The table lists the shear modulus and minimum direct gap of 9 crystals of two elements, calculated with BLYP in SIESTA 5.4.2.

| crystal | structure | shear modulus (GPa) | minimum direct gap (eV) |
|---|---|---|---|
| SrF2 | fluorite | 32.44 | 6.75 |
| InF3 | ReO3 type | 32.83 | 3.53 |
| ScF3 | ReO3 type | 36.91 | 6.54 |
| WO3 | P6/mmm | 108.57 | 1.23 |
| WO3 | ReO3 type | 119.41 | 1.53 |
| Si3N4 | P6_3/m | 123.18 | 4.37 |
| AlN | wurtzite | 127.16 | 4.21 |
| AlN | NiAs type | 152.85 | 4.58 |
| AlN | rock salt | 195.76 | 5.28 |

At the extremes of shear modulus lie AlN (rock salt), with 195.76 GPa, and SrF2, with 32.44 GPa. No consistent trend connects the minimum direct gap with the shear modulus here. A mean shear modulus of 34.06 GPa is found for the 3 crystals that contain fluorine, against 137.82 GPa for all others.